Change in volume per atom, maximum gap near the Fermi level, distance to the site's neighbours and maximum atomic spin moment of indium-doped crystals that contain oxygen

Below are change in volume per atom, maximum gap near the Fermi level, distance to the site's neighbours and maximum atomic spin moment for 6 indium-doped crystals that contain oxygen. The values were computed with r2SCAN, using the unnamed plane-wave code.

```json
[
  {"crystal": "MgTi2O5", "crystal structure": "Cmcm", "defect": "In-doped, cell of 48 atoms", "change in volume (%)": 1.66, "max. gap near the Fermi level (eV)": 3.228, "mean distance to neighbours (Å)": 2.1396, "max. spin moment of an atom (μB)": 0.1},
  {"crystal": "MgCdSn2O6", "crystal structure": "R3", "defect": "In-doped, cell of 40 atoms", "change in volume (%)": 0.50, "max. gap near the Fermi level (eV)": 2.335, "mean distance to neighbours (Å)": 2.1708, "max. spin moment of an atom (μB)": 0.1},
  {"crystal": "ZnSiO3", "crystal structure": "R-3", "defect": "In-doped, cell of 40 atoms", "change in volume (%)": 3.76, "max. gap near the Fermi level (eV)": 3.903, "mean distance to neighbours (Å)": 2.1006, "max. spin moment of an atom (μB)": 0.1},
  {"crystal": "TiO2", "crystal structure": "Pnma", "defect": "In-doped, cell of 24 atoms", "change in volume (%)": 4.54, "max. gap near the Fermi level (eV)": 2.886, "mean distance to neighbours (Å)": 2.1295, "max. spin moment of an atom (μB)": 0.2},
  {"crystal": "CaGe2O5", "crystal structure": "P-1", "defect": "In-doped, cell of 32 atoms", "change in volume (%)": 4.53, "max. gap near the Fermi level (eV)": 3.283, "mean distance to neighbours (Å)": 2.1218, "max. spin moment of an atom (μB)": 0.3},
  {"crystal": "BiFeO3", "crystal structure": "R3c", "defect": "In-doped, cell of 40 atoms", "change in volume (%)": 2.32, "max. gap near the Fermi level (eV)": 1.849, "mean distance to neighbours (Å)": 2.1511, "max. spin moment of an atom (μB)": 3.9}
]
```

Of the crystals listed, In-doped MgCdSn2O6 has the largest distance to the site's neighbours and In-doped ZnSiO3 the smallest. In most cases, the larger the distance to the site's neighbours, the smaller the maximum gap near the Fermi level. One exception: In-doped MgTi2O5, with distance to the site's neighbours 2.1396 Å, has a maximum gap near the Fermi level of 3.228 eV, while In-doped TiO2, with distance to the site's neighbours 2.1295 Å, has 2.886 eV. So In-doped MgTi2O5 has the larger distance to the site's neighbours but its maximum gap near the Fermi level is larger.